**Results for point defects in crystals that contain oxygen: maximum atomic spin moment and gap between filled and empty levels**

Below are calculated maximum atomic spin moment and gap between filled and empty levels for 10 point defects in crystals that contain oxygen. The values come from HSE06@PBE calculations run in GPAW. Geometries were taken from a prior relaxation with PBE.

| crystal | crystal structure | defect | max. spin moment of an atom (μB) | gap between filled and empty levels (eV) |
|---|---|---|---|---|
| SiO2 | I-4 | B-doped, cell of 36 atoms | 0.17 | 1.034 |
| Si2N2O | Cmc2_1 | N vacancy, cell of 29 atoms | 0.18 | 1.665 |
| ZrP2O7 | Pa-3 | Cl-doped, cell of 40 atoms | 0.23 | 1.688 |
| Mg3ZnO4 | R-3m | N-doped, cell of 72 atoms | 0.24 | 1.898 |
| Nb2O5 | C2/c | N-doped, cell of 28 atoms | 0.25 | 1.866 |
| MgZnO2 | P-4m2 | Ag-doped, cell of 32 atoms | 0.30 | 1.043 |
| SnSiO4 | Cmmm | 3.12% N, +3% biaxial strain in the (010) plane | 0.31 | 2.950 |
| Ta2O5 | Cmmm | 10% P | 0.31 | 1.821 |
| LaYTa2O8 | P2 | 12.5% Cl | 0.60 | 1.167 |
| HfO2 | P2_1/c | 25% Nb | 0.68 | 1.250 |

- Of all entries, the maximum atomic spin moment is largest for HfO2 with 25% Nb, at 0.68 μB, and smallest for B-doped SiO2, at 0.17 μB.
- The gap between filled and empty levels does not follow the maximum atomic spin moment in any clear way.
- The mean maximum atomic spin moment is 0.22 μB for the 3 crystals that contain silicon and 0.37 μB for all others.